For 9 point defects in crystals that contain zirconium, we calculated the maximum shift of a host atom, outward shift of the neighbours and defect formation energy with PET-OMAD-S as implemented in UPET.

| crystal | crystal structure | defect | max. shift of a host atom (Å) | mean outward shift of neighbours (Å) | defect formation energy (eV) |
|---|---|---|---|---|---|
| ZrAl3 | I4/mmm | Al vacancy (site 3 of 3), cell of 39 atoms | 0.0 | -0.013 | 1.56 |
| Zr3Hf2N5 | C2/m | N vacancy (site 3 of 3), cell of 29 atoms | 0.1 | 0.042 | 3.25 |
| ZrTiSi2 | Pmn2_1 | Ti-on-Zr antisite, cell of 32 atoms | 0.1 | -0.045 | 0.49 |
| Zr2HfTiN4 | P4/mmm | Hf vacancy, cell of 31 atoms | 0.1 | 0.058 | 3.45 |
| ZrTi4N5 | C2/m | N vacancy (next to 6 Ti), cell of 29 atoms | 0.1 | 0.094 | 2.88 |
| Zr2TiN3 | I4/mmm | Zr vacancy, cell of 29 atoms | 0.1 | 0.070 | 3.67 |
| ZrHfN | Pmn2_1 | Zr vacancy, cell of 23 atoms | 0.2 | 0.132 | 3.50 |
| SrZrAs2 | R-3m | Zr-on-Sr antisite, cell of 28 atoms | 0.2 | -0.176 | 0.72 |
| ZrTiSi2Ge2 | F222 | Zr-on-Ge antisite, cell of 36 atoms | 0.3 | 0.053 | 0.65 |

A larger outward shift of the neighbours generally goes with a higher defect formation energy, although not in every case. A departure from this pattern appears for the N vacancy in ZrTi4N5 and the Hf vacancy in Zr2HfTiN4. The outward shift of the neighbours is larger for the N vacancy in ZrTi4N5 (0.094 Å) than for the Hf vacancy in Zr2HfTiN4 (0.058 Å), yet the defect formation energy is lower for the N vacancy in ZrTi4N5 (2.88 eV) than for the Hf vacancy in Zr2HfTiN4 (3.45 eV). The largest outward shift of the neighbours in the table belongs to the Zr vacancy in ZrHfN, at 0.132 Å, and the smallest outward shift of the neighbours to the Zr-on-Sr antisite in SrZrAs2, at -0.176 Å. We consider neutral defects only. Their energies are computed for atoms exchanged with the pure elements.